# Computed change in volume per atom and distance to the site's neighbours of selected point defects in crystals that contain cadmium

The table below gives the change in volume per atom and distance to the site's neighbours of 7 point defects in crystals that contain cadmium, calculated with PBEsol in VASP 6.6.1.

| crystal | crystal structure | defect | change in volume (%) | mean distance to neighbours (Å) |
|---|---|---|---|---|
| Zn3CdTe2S2 | Cmm2 | 25% As | −3.55 | 2.445 |
| CdPbSe2 | P6_3mc | Bi-doped, cell of 32 atoms | −0.44 | 2.776 |
| Mg2ZnCdTe4 | P3m1 | Sb-doped, cell of 32 atoms | 1.71 | 3.017 |
| CdAs2 | I4_122 | 6.25% Bi | 1.86 | 2.829 |
| MgZn2CdS4 | Amm2 | Bi-doped, cell of 32 atoms | 2.68 | 2.769 |
| Mg4CdO5 | I-4m2 | 20% N | 2.70 | 2.103 |
| Zn4CdSe5 | R3m | I-doped, cell of 30 atoms | 2.91 | 2.900 |

There is no clear connection between the distance to the site's neighbours and the change in volume per atom of these crystals. The largest distance to the site's neighbours in the table belongs to Sb-doped Mg2ZnCdTe4, at 3.017 Å, and the smallest to Mg4CdO5 with 20% N, at 2.103 Å.